## Computed volume per atom and density of crystals that contain gallium

The table below lists volume per atom and density for 11 crystals that contain gallium, all calculated with rev-vdW-DF2 in CP2K 2026.2.

```
crystal	volume per atom (Å³)	density (g/cm³)
GaIn2As3 (Imm2)	27.65	5.25
GaInAs2 (P-4m2)	26.70	5.20
GaIn2 (P-62m)	24.93	6.65
SrAlGaS4 (P4/nbm)	23.71	3.13
GaIn2BAs4 (I-4)	23.37	5.42
Ga2InP3 (Imm2)	22.54	4.26
AlGaW2S8 (Cm)	18.71	5.33
Li2Ga (P-62m)	16.47	2.81
GaInN2 (R3m)	13.95	6.32
GaAuO2 (P6_3/mmc)	12.43	9.98
GaAlN2 (P3m1)	11.19	4.63
```

- At one end of the density range we find GaAuO2 with 9.98 g/cm³, and at the other end Li2Ga with 2.81 g/cm³.
- There is no obvious pattern linking the density to the volume per atom in these results.
- A useful relation: density equals mean atomic mass over volume per atom. If the mass is in u and the volume in Å³, the factor 1.6605 converts the ratio to g/cm³.
- For GaIn2As3 the density is 5.25 g/cm³, for AlGaW2S8 it is 5.33 g/cm³, which is nearly the same. The volume per atom, however, is 27.65 Å³ for GaIn2As3 and 18.71 Å³ for AlGaW2S8.